### Overview of minimum direct gaps in crystals that contain silicon

This table lists the minimum direct gaps of 15 crystals that contain silicon, as calculated with HSE06 in the unnamed plane-wave code. Relaxation of the structures had been done with r2SCAN in advance. Unlike the other columns, the mean atomic mass comes directly from the formula.

```
crystal,structure,minimum direct gap (eV),mean atomic mass (u)
SiC,P3m1,4.115,20.0
MgSiO3,Imm2,6.613,20.1
MgSiN2,P-6m2,1.947,20.1
Ti2SiGeO8,Immm,2.801,27.0
Si3SnO8,Immm,5.713,27.6
Y2Si2O7,C2/m,6.595,31.5
Sr2SiGeO6,Fm-3m,3.141,37.2
SiSn3O8,C2/m,3.248,42.7
HfZn2SiO6,R3,5.378,43.3
Ba2TiSiO6,Fm-3m,3.750,44.7
Si7Ge5,P3m1,1.575,46.6
TiFe2Si,Heusler,2.105,46.9
ZnCu2SiSe4,I-4,1.929,67.1
CdSiAs2,I-42d,1.433,72.6
SiSn,zinc blende,1.324,73.4
```

In most cases, the crystals whose minimum direct gap is larger have a lower mean atomic mass. One exception is HfZn2SiO6: its minimum direct gap is larger than that of MgSiN2 (5.378 eV against 1.947 eV), yet its mean atomic mass is higher (43.3 u against 20.1 u). Of the crystals in the table, 8 contain oxygen. Their mean minimum direct gap is 4.655 eV, while the remaining ones average 2.061 eV. The largest minimum direct gap in the table belongs to MgSiO3 (6.613 eV), the smallest to SiSn (1.324 eV). Some of these crystals exist only on paper, and calculations like these cannot show whether all of them can be made.